Mean nearest-neighbour distance and minimum optical phonon frequency for a set of crystals that contain niobium

The table below lists the mean nearest-neighbour distance and minimum optical phonon frequency of 17 crystals that contain niobium. All values were calculated with SevenNet-0+D3(BJ) in SevenNet.

```
crystal,structure,mean nearest-neighbour distance (Å),min. optical phonon at Γ (cm⁻¹)
NbPb2BiO6,Amm2,2.0740,44.86
ScNbAs2,P-6m2,2.6245,76.12
LiNbSb2O6,P4mm,2.0604,-147.58
TaNbSb2,Pc,2.7757,27.34
YNbSi2O8,I-4,1.7420,152.67
LaNbPb2O6,Pmm2,2.0951,-121.46
LuNbO4,P-4m2,2.1162,-85.72
ScNbO4,P-4m2,2.0479,-79.53
NbInP2Br2,Pm,2.5080,24.82
NbAlO4,P-4m2,1.9238,-112.66
Ca2NbBiO6,Amm2,2.0166,37.78
ScNbPb2O6,P4/mmm,2.1594,-192.87
Ba2NbBiO6,Amm2,2.1520,44.92
LiNbS3,R3c,2.3434,65.74
KLiTaNbS6,R3,2.3815,32.92
LiNbO3,R-3,1.9487,153.98
Ba2NbAlO6,Fm-3m,2.1548,127.47
```

Of all the crystals listed, TaNbSb2 has the largest mean nearest-neighbour distance, at 2.7757 Å. The smallest value belongs to YNbSi2O8, at 1.7420 Å. Sorting the table by mean nearest-neighbour distance does not bring the minimum optical phonon frequency into any recognizable order. NbPb2BiO6 and LaNbPb2O6 have nearly the same mean nearest-neighbour distance (2.0740 Å and 2.0951 Å) but clearly different minimum optical phonon frequencies: 44.86 cm⁻¹ and -121.46 cm⁻¹. The phonon table uses negative numbers to denote imaginary frequencies. Where one occurs, the conclusion is that the structure is not stable in the form given.